The surface energy, mean nearest-neighbour distance, minimum direct gap and ionisation energy of 9 films that contain phosphorus are given in the table below. None of these values is measured: each was calculated with r2SCAN in the unnamed code.

| crystal | crystal structure | film | surface energy (J/m²) | mean nearest-neighbour distance (Å) | minimum direct gap (eV) | ionisation energy (eV) |
|---|---|---|---|---|---|---|
| Cd2PCl(11-20) | R3m | 4.3 Å | 0.22 | 2.4661 | 2.73 | 5.847 |
| GaInAsP(010) | Cm | 4.1 Å | 0.49 | 2.3702 | 2.22 | 5.749 |
| OsP2(010) | Pnnm | 14.7 Å | 2.02 | 2.2591 | 0.79 | 5.595 |
| InP(10-10) | wurtzite | 10.7 Å | 0.63 | 2.5131 | 1.38 | 5.363 |
| Al3GaP2N2(11-20) | P3m1 | 8.7 Å | 0.46 | 2.0299 | 1.37 | 5.285 |
| In3AsP2(010) | Imm2 | 18.9 Å | 0.72 | 2.5590 | 1.01 | 5.244 |
| MgZn2P2(11-20) | P-3m1 | 3.9 Å | 0.75 | 2.3862 | 1.90 | 5.238 |
| Ga5AsP3N(100) | Imm2 | 3.8 Å | 0.63 | 2.1758 | 0.93 | 5.217 |
| Ba3P4(010) | Fdd2 | 18.3 Å | 0.52 | 2.6498 | 0.62 | 2.868 |

Looking at the minimum direct gap, the two ends of the range are Cd2PCl(11-20) at 2.73 eV and Ba3P4(010) at 0.62 eV. Broadly speaking, the minimum direct gap and the ionisation energy rise together, though there are some exceptions. MgZn2P2(11-20) goes against this. Its minimum direct gap is larger than that of OsP2(010) (1.90 eV against 0.79 eV), yet its ionisation energy is lower (5.238 eV against 5.595 eV).